This table holds electron affinity and mean nearest-neighbour distance of 8 films that contain oxygen. Each value is an LDA result from VASP.

| crystal | crystal structure | film | electron affinity (eV) | mean nearest-neighbour distance (Å) |
|---|---|---|---|---|
| Na2O(111) | – | 13 Å, Na at the surface | 1.74 | 2.3314 |
| LaNdO3(11-20) | P3m1 | 3.8 Å | 2.49 | 2.1836 |
| ZrO2(100) | P4_2/nmc | 10.7 Å | 2.60 | 2.0231 |
| MgZnO2(010) | Cm | 4.9 Å | 3.74 | 1.8827 |
| TiO2(110) | I4_1/amd | 5.3 Å | 4.71 | 1.8029 |
| LiAsO3(11-20) | R-3 | 7.2 Å | 5.05 | 1.8002 |
| SiO2(110) | rutile | 8.8 Å | 4.47 | 1.7258 |
| Si2N2O(010) | Cmc2_1 | 5.5 Å | 3.99 | 1.6283 |

- As a rule, where the mean nearest-neighbour distance is larger, the electron affinity is smaller.
- TiO2(110) and Si2N2O(010) go against this. TiO2(110) has the larger mean nearest-neighbour distance (1.8029 Å against 1.6283 Å), yet its electron affinity is larger: 4.71 eV against 3.99 eV.
- 5.05 eV for LiAsO3(11-20) is the largest electron affinity listed. The smallest is 1.74 eV, for Na2O(111).